Calculated minimum direct gaps for crystals that contain silicon

For 10 crystals that contain silicon, the minimum direct gaps were calculated with SCAN using VASP, and the results are given below. All structures used here had first been relaxed with r2SCAN. The mean atomic mass is taken from the formula, so it is not an output of the calculations.

```
crystal,structure,mean atomic mass (u),minimum direct gap (eV)
Si3Ge4Sn,Pmm2,62,0.50
Si3Ge,C2/m,39,1.10
SiSn6O8,F-43m,58,2.02
Sc3Si2N3O4,I-4m2,25,2.60
Si2GeSnO8,Pmmm,31,3.09
SnSiO4,P2,35,3.24
Hf3Si6Ge3N16,P1,41,3.36
SiGeSnO6,Cc,35,3.37
SiC,R3m,20,3.52
Si2CO6,C222,18,6.75
```

As a tendency, the minimum direct gap decreases as the mean atomic mass increases, so crystals with a higher mean atomic mass mostly show a smaller minimum direct gap. An exception is Hf3Si6Ge3N16, whose mean atomic mass of 41 u is higher than that of Sc3Si2N3O4 (25 u), while its minimum direct gap, 3.36 eV, is larger than that of Sc3Si2N3O4, 2.60 eV. The largest minimum direct gap belongs to Si2CO6, at 6.75 eV, while Si3Ge4Sn has the smallest, at 0.50 eV.